# Computed density of states near the Fermi level, mean nearest-neighbour distance and work function for films with (111) faces

The table below has 10 films with (111) faces in it. The columns are density of states near the Fermi level, mean nearest-neighbour distance and work function. None of it is measured. It all comes from r2SCAN runs in VASP 6.6.1.

| crystal | crystal structure | film | DOS within 0.2 eV of the Fermi level (states/eV per atom) | mean nearest-neighbour distance (Å) | work function (eV) |
|---|---|---|---|---|---|
| CoSi2(111) | fluorite | 9.2 Å | 0.7 | 2.2850 | 5.32 |
| Cr(111) | bcc | 8.9 Å | 0.8 | 2.2901 | 4.18 |
| TiNi3(111) | Cu3Au type | 4.1 Å | 1.2 | 2.4093 | 4.73 |
| Ni(111) | fcc | 4.1 Å | 1.2 | 2.4114 | 5.00 |
| IrSi2(111) | fluorite | 16.4 Å | 0.4 | 2.4342 | 5.11 |
| Al2Cu(111) | antifluorite | 9.9 Å | 0.5 | 2.4548 | 4.23 |
| Ru(111) | fcc | 8.7 Å | 1.6 | 2.5842 | 4.91 |
| Al3Cu(111) | Cu3Au type | 9.0 Å | 0.4 | 2.6706 | 4.01 |
| Th3Na(111) | Cu3Au type | 5.7 Å | 1.5 | 3.3664 | 3.49 |
| Th3Y(111) | Cu3Au type | 8.6 Å | 1.4 | 3.4942 | 3.68 |

For the work function, the two ends are CoSi2(111) at 5.32 eV and Th3Na(111) at 3.49 eV. Put the mean nearest-neighbour distance next to the work function. Mostly, when one goes up, the other goes down. The trend isn't perfect. Compare IrSi2(111) with Cr(111). Mean nearest-neighbour distance: 2.4342 Å and 2.2901 Å. Work function: 5.11 eV and 4.18 eV. So IrSi2(111) has the larger mean nearest-neighbour distance, but its work function is larger. CoSi2(111) and Cr(111) have nearly equal mean nearest-neighbour distances, 2.2850 Å and 2.2901 Å. Their work functions differ clearly, 5.32 eV and 4.18 eV.